**Sulfur vacancies: defect formation energy, outward shift of the neighbours and maximum shift of a host atom**

For 12 sulfur vacancies, the defect formation energy, outward shift of the neighbours and maximum shift of a host atom were calculated with PET-OMat-S+D3(BJ) in UPET and collected in the table below.

| crystal | crystal structure | defect | defect formation energy (eV) | mean outward shift of neighbours (Å) | max. shift of a host atom (Å) |
|---|---|---|---|---|---|
| Hf2SeS3 | P3m1 | S vacancy (site 2 of 3), cell of 23 atoms | 4.04 | 0.050 | 0.054 |
| Zn3CdS4 | P3m1 | S vacancy (site 2 of 4), cell of 31 atoms | 3.94 | −0.167 | 0.641 |
| Sr2MgB2S6 | C2/m | S vacancy (3-fold site), cell of 32 atoms | 3.82 | 0.014 | 0.594 |
| W4TeS7 | P3m1 | S vacancy (site 7 of 7), cell of 35 atoms | 3.74 | −0.010 | 0.050 |
| W3MoSe3S5 | Cm | S vacancy (site 3 of 5), cell of 23 atoms | 3.65 | −0.029 | 0.049 |
| W4SeS7 | Pm | S vacancy (site 1 of 7), cell of 23 atoms | 3.61 | −0.023 | 0.037 |
| W3MoS8 | Imm2 | S vacancy (site 4 of 4), cell of 23 atoms | 3.52 | −0.018 | 0.043 |
| MgZn2CdS4 | P3m1 | S vacancy (next to 1 Cd and 3 Zn), cell of 31 atoms | 3.44 | −0.170 | 0.942 |
| WMoS4 | R3m | S vacancy (site 2 of 4), cell of 23 atoms | 3.41 | −0.006 | 0.059 |
| W2MoTeS5 | Cm | S vacancy (site 2 of 5), cell of 26 atoms | 3.40 | 0.005 | 0.071 |
| HfS2 | – | S vacancy, sheet, cell of 35 atoms | 3.36 | 0.368 | 0.369 |
| InS | R3m | S vacancy (site 1 of 2), cell of 27 atoms | 2.45 | −0.293 | 0.320 |

At the two ends of the range of defect formation energy stood the S vacancy in Hf2SeS3 with 4.04 eV and the S vacancy in InS with 2.45 eV. Knowing the outward shift of the neighbours of a crystal here gave no clear indication of its defect formation energy.